For this exercise, 18 crystals that contain copper were calculated with PBE+U in VASP 6.6.1, and the table gives their volume per atom, net spin moment per atom and formation energy.

| crystal | volume per atom (Å³) | net moment per atom (μB) | formation energy (eV/atom) |
|---|---|---|---|
| GdMg4Cu (Cmmm) | 22.63 | 0.0 | -0.111 |
| CoCuAgO2 (Pnma) | 12.87 | 0.5 | -0.765 |
| EuGa8Cu4 (Fmmm) | 16.38 | 0.0 | -0.195 |
| GdCu5Pt (Pnma) | 15.37 | 1.0 | -0.261 |
| BaCoCuF7 (C2) | 13.81 | 0.0 | -2.725 |
| SrMnCuF6 (P-31c) | 15.23 | 0.4 | -2.981 |
| Ni2CuO4 (spinel) | 10.15 | 0.1 | -0.994 |
| Na8V2Cu3O10 (Cm) | 14.59 | 0.3 | -1.598 |
| K4MnCu3F12 (Cmmm) | 14.05 | 0.1 | -2.545 |
| Li2FeCuO3 (P4_2/mnm) | 10.72 | 0.7 | -1.519 |
| VCuOF4 (P2_1/c) | 12.52 | 0.0 | -2.393 |
| MgNi4Cu3O8 (R-3m) | 9.50 | 0.3 | -1.259 |
| Cs2Mn3CuF12 (R-3m) | 16.82 | 0.7 | -2.777 |
| LiMn2Cu3F12 (Cmmm) | 11.97 | 0.3 | -2.367 |
| Cr3Cu2SbO8 (R-3m) | 11.53 | 0.0 | -1.836 |
| VCuAgO4 (Pnma) | 12.58 | 0.0 | -1.477 |
| V2MnCuO6 (R3) | 10.95 | 0.6 | -2.056 |
| VCoCuO4 (Cmcm) | 11.40 | 0.0 | -1.682 |

The volume per atom ranges from 9.50 Å³ for MgNi4Cu3O8 up to 22.63 Å³ for GdMg4Cu. Comparing the volume per atom and the formation energy column, we find no clear trend between them.

An almost equal volume per atom does not guarantee a similar formation energy. GdCu5Pt and SrMnCuF6 have volumes per atom of 15.37 Å³ and 15.23 Å³, yet formation energies of -0.261 eV/atom and -2.981 eV/atom. If we separate the 10 crystals that contain oxygen from the rest, the mean volume per atom is 11.68 Å³ for the first group and 15.78 Å³ for the second. The calculations say nothing about whether each of these crystals can be made. Some of them exist only on paper so far.